Calculated values of density of states near the Fermi level, volume per atom and formation energy for 10 crystals of space group Amm2 are collected in the table. All calculations used PBEsol and were run in VASP. Calculations of this kind do not show whether all of these crystals can be made, and some of them exist only on paper.

```
crystal     DOS within 0.2 eV of the Fermi level (states/eV per atom)  volume per atom (Å³)  formation energy (eV/atom)
Ca2SnSb                                                         0.563                28.911                       -0.75
ZrTiNiSi3                                                       0.741                14.775                       -0.61
TiTaNb2Co4                                                      0.924                13.355                       -0.22
ZnAl4Ag2Pd                                                      0.238                15.631                       -0.22
Li4SiSnAs4                                                      0.259                20.453                       -0.11
NiCu5Sn2                                                        0.395                13.577                       -0.06
Cu5AuSn2                                                        0.259                14.755                       -0.03
Fe2CoPd3                                                        0.995                13.074                        0.06
In2Co3Ni                                                        1.351                13.412                        0.14
Si3Ge3SnC                                                       0.243                18.403                        0.37
```

Crystals with a larger volume per atom tend to have a lower density of states near the Fermi level. The trend does not hold for Ca2SnSb relative to ZnAl4Ag2Pd. The volume per atom is larger for Ca2SnSb (28.911 Å³) than for ZnAl4Ag2Pd (15.631 Å³), while the density of states near the Fermi level is higher for Ca2SnSb (0.563 states/eV per atom) than for ZnAl4Ag2Pd (0.238 states/eV per atom).